Table of minimum direct gap and electron affinity for films with (11-20) faces

Here is a table of 10 films with (11-20) faces with their minimum direct gap and electron affinity, all calculated with r2SCAN in the unnamed code. Before these calculations, the structures had been relaxed with a different method, LDA.

| crystal | crystal structure | film | minimum direct gap (eV) | electron affinity (eV) |
|---|---|---|---|---|
| MgSiO3(11-20) | R-3 | 7.1 Å | 4.3 | 2.6 |
| SiGe3(11-20) | R3m | 9.8 Å, H-capped | 1.3 | 3.3 |
| Hg2AsI(11-20) | R3m | 6.7 Å | 1.9 | 3.7 |
| MgSnTeS(11-20) | R3m | 10.1 Å | 0.8 | 3.7 |
| Ga5AsP2N2(11-20) | R3m | 7.2 Å | 1.3 | 4.1 |
| Zr2SN2(11-20) | P6_3/mmc | 3.6 Å | 1.3 | 4.1 |
| Al2InBSb4(11-20) | R3m | 10.5 Å | 0.6 | 4.2 |
| MgSnN2(11-20) | R3m | 6.7 Å | 0.7 | 4.5 |
| In4As3N(11-20) | R3m | 10.2 Å | 0.6 | 4.6 |
| Ga2AsP(11-20) | R3m | 5.8 Å | 0.7 | 4.9 |

On the whole, the electron affinity goes down as the minimum direct gap goes up: where the minimum direct gap is larger, the electron affinity is usually smaller. An example that does not fit is Ga5AsP2N2(11-20) against MgSnTeS(11-20): 1.3 eV against 0.8 eV in minimum direct gap, but 4.1 eV against 3.7 eV in electron affinity, so the electron affinity of Ga5AsP2N2(11-20) is larger.